**Exercise: comparing Debye temperature, lattice parameter b and volume per atom across crystals of space group Amm2**

We start from a table of 8 crystals of space group Amm2. The columns give the Debye temperature, lattice parameter b and volume per atom, which were obtained from SevenNet-0+D3(BJ) calculations run in SevenNet 0.13.0. Unlike the other columns, the mean atomic mass was not calculated with the method above but worked out from the formula.

```
crystal    mean atomic mass (u)  elastic Debye temperature (K)  b (Å)  volume per atom (Å³)
GaCuS2                    49.35                            262   7.52                18.617
RbK3Ni2O4                 38.41                            256   5.58                20.466
ScTaPb2O6                 73.63                            319   5.80                13.874
Sr2ZrTiO6                 41.03                            420   5.78                13.542
HfTiPb2O6                 73.68                            292   5.78                13.597
KLaSn2O6                  51.14                            483   5.75                13.575
KScSn2O6                  41.75                            462   5.68                13.483
KLaTi2O6                  36.97                            534   5.53                11.988
```

The Debye temperature ranges from 256 K for RbK3Ni2O4 up to 534 K for KLaTi2O6. Comparing the columns, crystals with a higher Debye temperature mostly have a smaller volume per atom. An exception appears with ScTaPb2O6 and HfTiPb2O6. Although ScTaPb2O6 has the higher Debye temperature (319 K against 292 K), its volume per atom of 13.874 Å³ is larger than the 13.597 Å³ of HfTiPb2O6. If we pick out the 4 crystals that contain potassium, their mean Debye temperature is 434 K, compared with 323 K for the remaining ones.